### Table of mean nearest-neighbour distance and density for crystals that contain germanium

The following table reports calculated mean nearest-neighbour distance and density for 12 crystals that contain germanium. The calculations were made with SG4, and VASP was used throughout.

| crystal | structure | mean nearest-neighbour distance (Å) | density (g/cm³) |
|---|---|---|---|
| Cd2GeSnP4 | P1 | 2.391 | 4.756 |
| MgCu2GeSe4 | I-4 | 2.407 | 5.044 |
| ZnCu2GeTe4 | Ama2 | 2.551 | 6.075 |
| TaV2MoGe2 | P4mm | 2.552 | 9.909 |
| ZnCu2GeTe4 | I-4 | 2.554 | 6.074 |
| TiTaV2Ge2 | P4mm | 2.562 | 8.889 |
| ZnCdCu4Ge2Te8 | C2 | 2.565 | 6.093 |
| ZrHf3Si3Ge | Pm | 2.574 | 9.544 |
| CdCu2GeTe4 | I-4 | 2.580 | 6.109 |
| NbRuGe | P-6m2 | 2.585 | 9.789 |
| TaRuGe | P-6m2 | 2.585 | 13.024 |
| MgGeBi2 | I-42d | 2.768 | 6.324 |

At the upper end of the range in mean nearest-neighbour distance stands MgGeBi2, with 2.768 Å. At the lower end stands Cd2GeSnP4, with 2.391 Å. In general, a higher density is accompanied by a larger mean nearest-neighbour distance, though the relation is not strict. Compare TaV2MoGe2 and CdCu2GeTe4: the density is higher for TaV2MoGe2 (9.909 g/cm³ against 6.109 g/cm³), whereas the mean nearest-neighbour distance of TaV2MoGe2 is smaller (2.552 Å against 2.580 Å). This does not follow the tendency.